This table holds calculated volume per atom, density of states near the Fermi level and Fermi velocity for 11 crystals that contain gold. The calculations used rSCAN and were run in GPAW 26.7.0. Mean atomic mass comes from the chemical formula, not from the calculations.

| crystal | volume per atom (Å³) | DOS within 0.2 eV of the Fermi level (states/eV per atom) | mean atomic mass (u) | mean Fermi velocity (×10⁵ m/s) |
|---|---|---|---|---|
| AuPt (CsCl type) | 16.575 | 0.776 | 196.03 | 4.52 |
| AlAuN2 (R3m) | 12.476 | 0.585 | 62.99 | 2.87 |
| YAu (CsCl type) | 23.081 | 0.531 | 142.94 | 6.82 |
| AuPt (R-3m) | 16.467 | 0.530 | 196.03 | 6.97 |
| AuSn2 (fluorite) | 25.479 | 0.513 | 144.80 | 10.07 |
| Mg2AuGe (F-43m) | 18.653 | 0.490 | 79.55 | 8.39 |
| AgAu2Sn (P-6m2) | 21.894 | 0.449 | 155.13 | 8.58 |
| In2Au (antifluorite) | 23.726 | 0.337 | 142.20 | 11.96 |
| ZnAlAu (half-Heusler) | 18.173 | 0.327 | 96.44 | 12.50 |
| Ga2Au (antifluorite) | 18.981 | 0.295 | 112.14 | 11.66 |
| Al2Au (antifluorite) | 18.156 | 0.291 | 83.64 | 11.34 |

Of all crystals listed, AuPt (CsCl type) has the highest density of states near the Fermi level (0.776 states/eV per atom) and Al2Au the lowest (0.291 states/eV per atom). Where the density of states near the Fermi level is higher, the Fermi velocity is mostly lower.

Compare In2Au with Al2Au. The density of states near the Fermi level is 0.337 states/eV per atom for In2Au and 0.291 states/eV per atom for Al2Au. The Fermi velocity is 11.96 ×10⁵ m/s for In2Au and 11.34 ×10⁵ m/s for Al2Au, so In2Au has the higher Fermi velocity despite its higher density of states near the Fermi level. Consider Al2Au 0.291 states/eV per atom, Ga2Au 0.295 states/eV per atom, In2Au 0.337 states/eV per atom. Only one element differs, moving down a group, and the density of states near the Fermi level rises throughout.